### Computed electron affinity, band gap, surface energy and ionisation energy for a set of films with (010) faces that contain bromine

Calculations with PBE in VASP 6.6.1 supply the electron affinity, band gap, surface energy and ionisation energy of the 7 films with (010) faces that contain bromine gathered in the following table.

```
crystal	crystal structure	film	electron affinity (eV)	band gap (eV)	surface energy (J/m²)	ionisation energy (eV)
CsPbBr3(010)	Pnma	4.7 Å	2.598	3.75	0.1	6.3
LaSeBr(010)	Pnma	4.5 Å	3.347	2.77	0.1	6.1
Li2AgBr3(010)	C2/m	6.0 Å	3.297	2.76	0.2	6.1
KScBr4(010)	Cmmm	5.3 Å	3.872	2.68	0.0	6.6
LiAg3Br4(010)	C2/m	10.2 Å	4.192	1.32	0.2	5.5
RbAuBr3(010)	C2/m	14.9 Å	5.451	0.94	0.1	6.4
CuTe2Br(010)	P2_1/c	12.0 Å	5.246	0.22	0.3	5.5
```

A larger electron affinity is, for the most part, accompanied by a smaller band gap. Against this tendency, LaSeBr(010) has a larger electron affinity than Li2AgBr3(010) (3.347 eV against 3.297 eV) but a larger band gap (2.77 eV against 2.76 eV). The electron affinity ranges from 2.598 eV for CsPbBr3(010) to 5.451 eV for RbAuBr3(010).